## The volume per atom, density and minimum direct gap of crystals that contain tin

This table gives calculated values of the volume per atom, density and minimum direct gap for 6 crystals that contain tin, with every calculation done in VASP at the r2SCAN level.

```
crystal,structure,volume per atom (Å³),density (g/cm³),minimum direct gap (eV)
Sn3Pb4Se7,R-3m,28.34,7.274,0.15
SnPb4TeS4,R3m,27.71,7.212,0.56
Hf3SnS8,P2,21.96,5.739,0.84
Sr3Ti2SnO9,P4/mmm,12.48,5.510,2.65
ZnCdCu4Sn2S8,C2,20.50,4.687,0.39
MgAg2SnS4,Ama2,23.86,4.236,0.77
```

Of all the crystals in the table, Sn3Pb4Se7 has the largest volume per atom at 28.34 Å³, while Sr3Ti2SnO9 has the smallest volume per atom at 12.48 Å³. Crystals with a larger volume per atom tend to have a smaller minimum direct gap, although this is a general tendency and not a strict rule. When MgAg2SnS4 and ZnCdCu4Sn2S8 are compared, the tendency is reversed: MgAg2SnS4 has the larger volume per atom, 23.86 Å³ against 20.50 Å³, yet its minimum direct gap is larger, 0.77 eV against 0.39 eV.